Crystals of space group P4mm, calculated formation energy, density and mean nearest-neighbour distance

Calculated values (LDA, SIESTA) of the formation energy, density and mean nearest-neighbour distance for 12 crystals of space group P4mm follow. The mean atomic mass column follows directly from each formula.

```
crystal,mean atomic mass (u),formation energy (eV/atom),density (g/cm³),mean nearest-neighbour distance (Å)
Au3PtIr2,195.1,0.0812,20.94,2.709
Ag2Au3Pt,167.0,0.0072,17.13,2.812
Ag3Au2Pd3,129.6,-0.0824,13.97,2.768
Zn3Ag3Au2,114.2,-0.1364,12.68,2.687
Zn4SnTe4Se,97.0,0.1092,6.39,2.714
TaSiGe,93.9,-0.3571,10.49,2.688
CoPtSiGe,88.7,-0.3497,11.14,2.354
Ni2TeSe,81.0,-0.1004,7.59,2.387
Li2PbAsP,65.4,-0.1145,5.26,2.581
CaSnO2,47.7,-2.3185,4.77,2.200
Li2Be2GeS,22.8,-0.4937,2.85,2.357
Li2Be2SiS,15.3,-0.4534,1.96,2.346
```

On the whole, sorting by mean nearest-neighbour distance also sorts by formation energy, with some departures. The tendency fails for TaSiGe and Ni2TeSe. Although TaSiGe has the larger mean nearest-neighbour distance (2.688 Å against 2.387 Å), its formation energy is lower (-0.3571 eV/atom against -0.1004 eV/atom). Formation energy ranges from -2.3185 eV/atom for CaSnO2 to 0.1092 eV/atom for Zn4SnTe4Se.